### A table of mean nearest-neighbour distance and effective hole mass for crystals that contain germanium

We used SIESTA with PBE to calculate the mean nearest-neighbour distance and effective hole mass of 13 crystals that contain germanium, and the table summarizes what came out.

| crystal | mean nearest-neighbour distance (Å) | hole mass (mₑ) |
|---|---|---|
| ZnCdSiGeO6 (R3) | 1.90 | 1.91 |
| SiGeSn2O8 (Pm) | 1.93 | 1.90 |
| Ge6SnTe6Se (Cm) | 2.85 | 0.24 |
| SiGeO4 (P2_1) | 1.69 | 2.55 |
| SiGeSn2O8 (Cmm2) | 1.90 | 1.63 |
| HfSiGe4N8 (R3m) | 1.96 | 0.82 |
| CaHgGeSe3 (P-6) | 2.66 | 0.70 |
| Y2Ge2O7 (Fd-3m) | 2.02 | 1.62 |
| MgZnGeO3 (P3m1) | 2.04 | 4.57 |
| Si3GeO8 (C2) | 1.66 | 2.44 |
| HfNiGe (half-Heusler) | 2.54 | 0.53 |
| Ca2TiGeN4 (I-4) | 2.04 | 2.03 |
| CsGeI3 (P4/mbm) | 3.24 | 0.08 |

There is a general tendency for the effective hole mass to be smaller where the mean nearest-neighbour distance is larger. MgZnGeO3 and SiGeSn2O8 (Cmm2) run against this tendency. Although the mean nearest-neighbour distance of MgZnGeO3 is larger, 2.04 Å as against 1.90 Å, its effective hole mass (4.57 mₑ) is larger than that of SiGeSn2O8 (Cmm2) (1.63 mₑ). The largest effective hole mass in the table belongs to MgZnGeO3, at 4.57 mₑ, while CsGeI3 has the smallest, at 0.08 mₑ.